# Table of computed density and volume per atom for crystals of space group P-6m2

This table collects the calculated density and volume per atom of 13 crystals of space group P-6m2. VASP 6.6.1 serves for all calculations, which use PBE.

```
crystal	density (g/cm³)	volume per atom (Å³)
In2S	4.26	34.0
ScAl3F	1.62	29.7
LiYP	2.53	27.8
Sn3H	6.78	21.9
Sc3W	6.26	21.1
TiCl2F	2.80	20.4
Mg2Ge2N	3.52	19.6
Ga2Cd3O	7.08	19.2
PdGe5	7.01	18.5
ZnInO	6.10	17.8
HfSi2B2	5.66	15.0
KCdCO3F	3.72	14.7
LiSi3N2	2.40	13.8
```

The density and the volume per atom show no clear relation in this table. The density follows from the mean atomic mass over the volume per atom. For masses in u and volumes in Å³, the factor 1.6605 converts this ratio to g/cm³. The largest volume per atom belongs to In2S (34.0 Å³) and the smallest volume per atom to LiSi3N2 (13.8 Å³). Volumes from PBE tend to be slightly larger than measured ones, which makes the densities slightly too low.